## Computed density and lattice parameter c in crystals of space group P2/m that contain tin

The table below lists the density and lattice parameter c of 13 crystals of space group P2/m that contain tin, which I calculated with PBE in SIESTA.

| crystal | density (g/cm³) | c (Å) |
|---|---|---|
| Mg4SiSnO8 | 4.2 | 9.339 |
| Ca4SnPbO8 | 5.2 | 9.838 |
| Cu4SiSnO8 | 5.9 | 9.772 |
| Zn4SiSnO8 | 6.0 | 9.689 |
| Sr4ZrHf2SnO12 | 6.5 | 8.219 |
| Ba4SnPbO8 | 6.6 | 10.630 |
| Cd4SiSnO8 | 7.0 | 9.780 |
| CoNi3Sn4 | 8.3 | 6.937 |
| Cu3AuSn4 | 8.7 | 7.437 |
| AgAu3Sn4 | 10.1 | 7.733 |
| CuAu3Sn4 | 10.2 | 7.609 |
| Au3PdSn4 | 10.4 | 7.507 |
| NiAu3Sn4 | 10.5 | 7.503 |

On the whole, crystals with a higher density have a smaller lattice parameter c, though the rule is not strict. I would point to Ba4SnPbO8 and Mg4SiSnO8 as a case that goes against this. Although Ba4SnPbO8 has the higher density (6.6 g/cm³, compared with 4.2 g/cm³), its lattice parameter c (10.630 Å) is larger than that of Mg4SiSnO8 (9.339 Å). PBE usually gives volumes slightly larger than measured, and so densities slightly too low. Calculations of this kind leave open whether each of these crystals can be made. A few exist only on paper.